**Effective hole mass, effective electron mass and band gap in crystals of space group P3m1**

The values in the following table are the effective hole mass, effective electron mass and band gap of 14 crystals of space group P3m1. I obtained them from SCAN calculations carried out in VASP 6.6.1. The structures used here had been relaxed beforehand with r2SCAN, not with the method of the calculations themselves. Of the quantities listed, only the mean atomic mass is not a calculated value, because it is given by the formula.

```
crystal     hole mass (mₑ)  electron mass (mₑ)  band gap (eV)  mean atomic mass (u)
ZrSi2GeO8             2.03               0.709           4.74                  29.0
HfSi2GeO8             1.99               0.666           4.73                  36.3
Si2GeSnO8             2.19               0.596           3.23                  31.3
LaAlO3                8.40               0.594           1.85                  42.8
ZnCdSeS               0.34               0.134           1.60                  72.2
HfSi5C6               0.74               0.993           1.32                  32.6
AlGa2As2P             0.16               0.081           1.31                  57.9
Si2GePbO8             2.31               0.609           1.25                  38.7
AlBP2                 0.43               0.417           0.84                  24.9
AlIn5As3P3            0.13               0.052           0.65                  76.6
Zn2HgS3               0.41               0.138           0.64                  71.3
ZnHgSeS               0.17               0.061           0.50                  94.3
AlGa2Sb2P             0.11               0.125           0.41                  73.5
Si4GeSn               0.17               0.305           0.37                  50.6
```

No crystal here exceeds the effective electron mass of HfSi5C6, which is 0.993 mₑ, and none falls below that of AlIn5As3P3, which is 0.052 mₑ. Where one crystal has a higher mean atomic mass than another, its effective electron mass is usually smaller. Compare HfSi2GeO8 and AlBP2. Although the mean atomic mass of HfSi2GeO8 (36.3 u) is higher than that of AlBP2 (24.9 u), the effective electron mass of HfSi2GeO8 (0.666 mₑ) is larger than that of AlBP2 (0.417 mₑ). I also find the tendency broken by ZnCdSeS and AlGa2As2P. The mean atomic mass of ZnCdSeS is higher, 72.2 u compared with 57.9 u for AlGa2As2P, but its effective electron mass is larger, at 0.134 mₑ against 0.081 mₑ.